Point defects in crystals that contain platinum and their defect formation energy and density of states near the Fermi level

This table lists defect formation energy and density of states near the Fermi level for 13 point defects in crystals that contain platinum, all calculated with PBEsol in VASP 6.6.1.

```
crystal	crystal structure	defect	defect formation energy (eV)	DOS within 0.4 eV of the Fermi level (states/eV per atom)
MnFeNiPt	P4mm	Pt vacancy, cell of 31 atoms	2.5	0.94
Ni2Pt2Si3Ge	Pm	Si vacancy (next to 2 Ni, 4 Pt and 2 Si), cell of 31 atoms	2.0	0.28
Pd3Pt	Cu3Au type	Pd-on-Pt antisite, cell of 32 atoms	0.0	1.56
CoPt	P4/mmm	Pt-on-Co antisite, cell of 32 atoms	0.3	1.17
Ni3PtSi4	Pm	Si-on-Ni antisite (site 3 of 3), cell of 32 atoms	2.8	0.32
Pt5Ru3	C2/m	Ru vacancy (next to 5 Pt and 7 Ru), cell of 23 atoms	2.0	1.12
PdPtGe	P-62m	Pd vacancy, cell of 26 atoms	1.0	0.24
PdPtSi2	P2_1/m	Si vacancy (site 2 of 2), cell of 31 atoms	1.1	0.23
Cu4Pt	Immm	Pt-on-Cu antisite (next to 8 Cu and 4 Pt), cell of 35 atoms	0.3	0.40
PtSb2	Pa-3	Sb vacancy, cell of 23 atoms	2.1	0.31
AlInPt	half-Heusler	Al-on-Pt antisite, cell of 24 atoms	2.0	0.37
PdPt3Si2Ge2	Pm	Ge vacancy (next to 1 Pd, 5 Pt and 2 Si), cell of 31 atoms	1.1	0.25
NiPtSi2	Pmc2_1	Si-on-Ni antisite, cell of 32 atoms	3.0	0.30
```

If you try to line up defect formation energy against density of states near the Fermi level here, no pattern really shows up. Take the 4 crystals that contain nickel: mean defect formation energy 2.6 eV. The others: mean defect formation energy 1.1 eV. The Si-on-Ni antisite in NiPtSi2 has the highest defect formation energy here, 3.0 eV. At the other end is the Pd-on-Pt antisite in Pd3Pt, with 0.0 eV. These are neutral defects, and any atom added or removed is exchanged with its pure element.